## Crystals that contain cadmium, calculated mean nearest-neighbour distance, shear modulus and transverse speed of sound

For 13 crystals that contain cadmium, the mean nearest-neighbour distance, shear modulus and transverse speed of sound were calculated at the PBE level in VASP 6.6.1. The results are tabulated below.

```
crystal             structure  mean nearest-neighbour distance (Å)  shear modulus (GPa)  transverse speed of sound (km/s)
Mg2Cd2TeSe3              Pmm2                               2.6489                   15                              1.83
CdF2                 fluorite                               2.3778                   28                              2.14
Zn4CdTeS4                 R3m                               2.4066                   25                              2.36
BaCd3O4                 Pm-3m                               2.5238                   37                              2.29
ZnCdHgTe3                  Cm                               2.7435                   16                              1.59
CdHg2S3                  P3m1                               2.5857                   16                              1.59
Cd3PbSe4                Pm-3m                               2.9346                   26                              1.92
SrCaCd2               Heusler                               3.4306                   16                              1.83
HgCdSe2                 P-4m2                               2.6950                   14                              1.47
CdPbF4                 P4/mmm                               2.4435                   19                              1.64
CdHg3Te2Se2              Cmm2                               2.7558                   13                              1.36
KCdF3        cubic perovskite                               2.4204                   21                              2.32
BeCdSi2P4                 I-4                               2.2754                   52                              3.98
```

SrCaCd2 came out with the largest mean nearest-neighbour distance, 3.4306 Å. At the other end, BeCdSi2P4 gave 2.2754 Å. As a rule, where the transverse speed of sound was higher, the mean nearest-neighbour distance was smaller. Against the tendency, Cd3PbSe4 shows a higher transverse speed of sound than CdHg2S3 (1.92 km/s vs. 1.59 km/s), while its mean nearest-neighbour distance is larger (2.9346 Å vs. 2.5857 Å).